Calculations with HSE06, run in the unnamed plane-wave code, provide the minimum direct gaps of the 9 crystals of two elements in the table below. We use crystal structures that PBEsol relaxed beforehand. The calculations do not produce the mean atomic mass. It follows from the formula.

| crystal | structure | minimum direct gap (eV) | mean atomic mass (u) |
|---|---|---|---|
| La2O3 | P-3m1 | 5.5 | 65.2 |
| Y2S3 | P-3m1 | 3.0 | 54.8 |
| SnO2 | P6_222 | 3.7 | 50.2 |
| Y2O3 | Ia-3 | 5.8 | 45.2 |
| Y2O3 | P-3m1 | 6.2 | 45.2 |
| ZrO2 | I4_1/amd | 5.8 | 41.1 |
| Sc2O3 | P-3m1 | 5.7 | 27.6 |
| SiO2 | rutile | 7.5 | 20.0 |
| SiO2 | P4_12_12 | 7.4 | 20.0 |

As a rule, the minimum direct gap is smaller where the mean atomic mass is higher. Y2O3 (P-3m1) runs against this tendency: its mean atomic mass is higher than that of Sc2O3 (45.2 u against 27.6 u), yet its minimum direct gap is larger (6.2 eV against 5.7 eV). The series Sc2O3 5.7 eV, Y2O3 (P-3m1) 6.2 eV, La2O3 5.5 eV replaces one element by heavier members of its group, and the minimum direct gap follows no single direction.